I've put the isotopically pure lattice thermal conductivity at 300 K and volume per atom of 8 crystals that contain aluminium into the table below. The figures come from PET-MAD-S 1.6 calculations run in UPET 0.3.1.

| crystal | lattice thermal conductivity at 300 K, single isotopes (W/(m K)) | volume per atom (Å³) |
|---|---|---|
| Al2Ga2InAs5 (Imm2) | 19.8 | 23.92 |
| Al2InAsP2 (P3m1) | 24.7 | 23.00 |
| Al2InP3 (I-4m2) | 32.3 | 22.14 |
| Al4AsP3 (R3m) | 59.8 | 21.10 |
| AlCuSeS (I2_12_12_1) | 4.6 | 19.89 |
| Sc3AlN4 (P-6m2) | 26.1 | 12.54 |
| GaAl3N4 (R3m) | 134.8 | 10.68 |
| GaAl3N4 (R-3m) | 16.4 | 8.52 |

Of all the crystals here, GaAl3N4 (R3m) has the highest isotopically pure lattice thermal conductivity at 300 K (134.8 W/(m K)) and AlCuSeS the lowest (4.6 W/(m K)). There is no obvious link between the volume per atom and the isotopically pure lattice thermal conductivity at 300 K here.